## Calculated density, maximum zone-centre phonon frequency without LO shift and minimum optical phonon frequency of crystals that contain magnesium

The following table contains the density, maximum zone-centre phonon frequency without LO shift and minimum optical phonon frequency of 12 crystals that contain magnesium. All values are calculated, using optB88-vdW in SIESTA.

```
crystal	density (g/cm³)	max. phonon at Γ, no LO shift (cm⁻¹)	min. optical phonon at Γ (cm⁻¹)
Mg3CdTe4 (P-43m)	4.14	282.4	46.41
Mg3Se2S (I-4m2)	2.82	359.9	73.70
LiMgPtSn (F-43m)	8.26	336.0	112.66
LiMgBi (P4/nmm)	5.58	341.4	50.72
MgTe (wurtzite)	3.66	259.5	50.33
Mg2OsH6 (Fm-3m)	5.47	2090.0	-164.36
MgCuPdSn (F-43m)	7.68	250.3	78.51
MgAgPdSn (F-43m)	8.02	213.9	78.40
MgS (wurtzite)	2.00	337.1	94.72
Mg4PCl5 (P-62m)	2.03	377.9	69.67
Mg2Sn (antifluorite)	3.52	224.4	176.79
MgCdO2 (Pmmn)	6.03	507.3	101.11
```

- LiMgPtSn shows the highest density, 8.26 g/cm³, whereas MgS shows the lowest, 2.00 g/cm³.
- The table does not suggest any clear connection between the maximum zone-centre phonon frequency without LO shift and the density.
- LiMgBi and MgS have nearly the same maximum zone-centre phonon frequency without LO shift (341.4 cm⁻¹ and 337.1 cm⁻¹) but clearly different values of the density (5.58 g/cm³ and 2.00 g/cm³).
- The mean density is 6.87 g/cm³ among the 4 crystals that contain tin and 3.97 g/cm³ among those that do not.

Any negative frequency in the phonon table corresponds to an imaginary frequency and signals that the structure, as currently arranged, is not stable.